### Layer spacing, ionisation energy, electron affinity and mean nearest-neighbour distance of sheets that contain sulfur

The following table collects calculated values of the layer spacing, ionisation energy, electron affinity and mean nearest-neighbour distance for 10 sheets that contain sulfur. Each value was obtained with rev-vdW-DF2, as implemented in CP2K.

```json
[
  {"crystal": "ScAgP2S6", "form": "2 layers", "layer spacing (Å)": 6.401, "ionisation energy (eV)": 6.4, "electron affinity (eV)": 4.46, "mean nearest-neighbour distance (Å)": 2.18},
  {"crystal": "TiS3", "form": "2 layers", "layer spacing (Å)": 8.714, "ionisation energy (eV)": 5.6, "electron affinity (eV)": 5.32, "mean nearest-neighbour distance (Å)": 2.26},
  {"crystal": "PtS2", "form": "parallel, S over a deeper S", "layer spacing (Å)": 5.044, "ionisation energy (eV)": 5.7, "electron affinity (eV)": 4.85, "mean nearest-neighbour distance (Å)": 2.40},
  {"crystal": "NbS2Cl2", "form": "2 layers", "layer spacing (Å)": 6.232, "ionisation energy (eV)": 5.8, "electron affinity (eV)": 4.29, "mean nearest-neighbour distance (Å)": 2.35},
  {"crystal": "MoS2", "form": "3 layers", "layer spacing (Å)": 6.098, "ionisation energy (eV)": 5.4, "electron affinity (eV)": 4.34, "mean nearest-neighbour distance (Å)": 2.41},
  {"crystal": "W2SeS3", "form": "2 layers", "layer spacing (Å)": 6.322, "ionisation energy (eV)": 5.1, "electron affinity (eV)": 3.73, "mean nearest-neighbour distance (Å)": 2.43},
  {"crystal": "Nb2Sn3S10", "form": "2 layers", "layer spacing (Å)": 5.694, "ionisation energy (eV)": 6.1, "electron affinity (eV)": 5.76, "mean nearest-neighbour distance (Å)": 2.49},
  {"crystal": "PtSnSe2S2", "form": "2 layers", "layer spacing (Å)": 5.505, "ionisation energy (eV)": 6.0, "electron affinity (eV)": 5.17, "mean nearest-neighbour distance (Å)": 2.50},
  {"crystal": "HfS2", "form": "3 layers", "layer spacing (Å)": 5.831, "ionisation energy (eV)": 6.5, "electron affinity (eV)": 5.34, "mean nearest-neighbour distance (Å)": 2.54},
  {"crystal": "ZrSnS4", "form": "2 layers", "layer spacing (Å)": 5.790, "ionisation energy (eV)": 6.9, "electron affinity (eV)": 6.81, "mean nearest-neighbour distance (Å)": 2.58}
]
```

The ionisation energy ranges from 5.1 eV for W2SeS3 to 6.9 eV for ZrSnS4. Where the electron affinity is larger, the ionisation energy is mostly higher too. The tendency does not hold for TiS3 and ScAgP2S6: TiS3 has the larger electron affinity, 5.32 eV against 4.46 eV, but a lower ionisation energy, 5.6 eV against 6.4 eV. A mean ionisation energy of 6.3 eV is found for the 3 crystals that contain tin. The rest of the table gives a mean of 5.8 eV.